Listed below are the formation energy and Fermi velocity of 14 crystals of two elements. All values were obtained from WC calculations in Quantum ESPRESSO.

```
crystal            formation energy (eV/atom)  mean Fermi velocity (×10⁵ m/s)
ZnGa2 (fluorite)                        0.023                          13.244
ZnCu (CsCl type)                       -0.095                          12.924
BAs (rock salt)                         0.835                          12.255
SnPb (P4/mmm)                           0.124                          12.071
MnAu (CsCl type)                        0.052                           6.189
InC (P6_3/mmc)                          1.377                           6.122
NbGe3 (I4/mmm)                          0.069                           4.858
NbPd3 (I4/mmm)                         -0.466                           4.559
WP (wurtzite)                           0.073                           4.406
FeNi2 (CdI2 type)                      -0.019                           3.604
NbGa3 (I4/mmm)                         -0.351                           3.478
WC (wurtzite)                           0.460                           3.468
LiSc (P4/mmm)                           0.260                           2.844
MnZn (CsCl type)                        0.092                           2.827
```

With 13.244 ×10⁵ m/s, the Fermi velocity of ZnGa2 is the highest in the set. With 2.827 ×10⁵ m/s, that of MnZn is the lowest. Sorting the crystals by formation energy does not produce any clear ordering in Fermi velocity. Grouping the table by whether the crystals contain zinc gives a mean Fermi velocity of 9.665 ×10⁵ m/s for those 3 crystals and 5.805 ×10⁵ m/s for the others.